For 13 crystals of space group P6_222, the table gives the band gap and volume per atom. These values come from calculations with LDA, carried out in GPAW.

| crystal | band gap (eV) | volume per atom (Å³) |
|---|---|---|
| CO2 | 6.4 | 7.9 |
| CrSi2 | 0.3 | 11.4 |
| BeF2 | 7.9 | 12.0 |
| MoSi2 | 0.0 | 13.0 |
| WSi2 | 0.0 | 13.1 |
| SiO2 | 5.5 | 13.7 |
| TaSi2 | 0.0 | 14.1 |
| WGe2 | 0.0 | 14.6 |
| Al2W | 0.0 | 14.8 |
| WAs2 | 0.0 | 15.7 |
| TiO2 | 3.5 | 19.2 |
| SiS2 | 2.0 | 25.4 |
| SiSe2 | 0.9 | 30.4 |

- The volume per atom spans from 7.9 Å³ for CO2 up to 30.4 Å³ for SiSe2.
- Knowing the band gap of a crystal in this table tells us little about its volume per atom.
- With one element exchanged for its heavier group partner each time, the volume per atom goes up throughout: SiO2 13.7 Å³, SiS2 25.4 Å³, SiSe2 30.4 Å³.